Films with (001) faces that contain silicon compared by work function and mean nearest-neighbour distance

Below are work function and mean nearest-neighbour distance of 9 films with (001) faces that contain silicon, calculated with PBE using SIESTA 5.4.2.

| crystal | crystal structure | film | work function (eV) | mean nearest-neighbour distance (Å) |
|---|---|---|---|---|
| CaSi(001) | – | 10 Å, Ca at the surface | 3.1 | 2.7515 |
| Ca3Sc2Si5(001) | – | 10 Å, Sc at the surface | 3.5 | 2.7027 |
| TiSi2(001) | Cmcm | 5.3 Å | 4.3 | 2.5051 |
| TiSi(001) | Pnma | 5.0 Å | 4.0 | 2.4891 |
| MgAlCuSi(001) | – | 7 Å, Si at the surface | 3.2 | 2.4751 |
| CoNiSi4(001) | C2/m | 12.9 Å | 4.8 | 2.3129 |
| Ni2PdSi3(001) | – | 8 Å, Pd at the surface | 4.6 | 2.3108 |
| NiSi(001) | Pnma | 11.2 Å | 4.3 | 2.2959 |
| SnSiO4(001) | P-42_1m | 11.9 Å | 5.2 | 1.8771 |

The mean nearest-neighbour distance and the work function tend to move in opposite directions: larger mean nearest-neighbour distance, smaller work function. One exception is TiSi2(001). Its mean nearest-neighbour distance is larger than that of MgAlCuSi(001) (2.5051 Å vs 2.4751 Å), but its work function is larger (4.3 eV vs 3.2 eV). Another exception is CoNiSi4(001) against NiSi(001). The mean nearest-neighbour distance of CoNiSi4(001) is larger, 2.3129 Å against 2.2959 Å, but its work function of 4.8 eV is larger than the 4.3 eV of NiSi(001). Similar mean nearest-neighbour distance does not mean similar work function: TiSi2(001) and MgAlCuSi(001) have 2.5051 Å and 2.4751 Å, but 4.3 eV and 3.2 eV. The largest mean nearest-neighbour distance belongs to CaSi(001) (2.7515 Å) and the smallest to SnSiO4(001) (1.8771 Å).